Calculated values of volume per atom and density for elemental crystals

For 9 elemental crystals, I calculated the volume per atom and density with revPBE as implemented in VASP. The results are collected in the following table.

\begin{tabular}{lrrr}
\hline
crystal & structure & volume per atom (Å³) & density (g/cm³) \\
\hline
La & bcc & 39.4 & 5.86 \\
Gd & bcc & 34.4 & 7.60 \\
Sn & C2/m & 28.5 & 6.92 \\
Au & Pm-3n & 19.0 & 17.24 \\
Si & P-1 & 14.8 & 3.16 \\
Ni & Pm-3m & 12.9 & 7.56 \\
Ni & I4\_1/amd & 12.2 & 8.01 \\
Mn & bcc & 11.0 & 8.32 \\
Be & bcc & 8.0 & 1.87 \\
\hline
\end{tabular}

Within this set, the density and the volume per atom vary without any evident connection. Density equals the mean atomic mass divided by the volume per atom. With the mass in u and the volume in Å³, multiplying by 1.6605 gives the density in g/cm³. The density ranges from 1.87 g/cm³ for Be to 17.24 g/cm³ for Au.

Measured volumes are usually slightly smaller than those from revPBE. The densities reported here are therefore likely slightly low.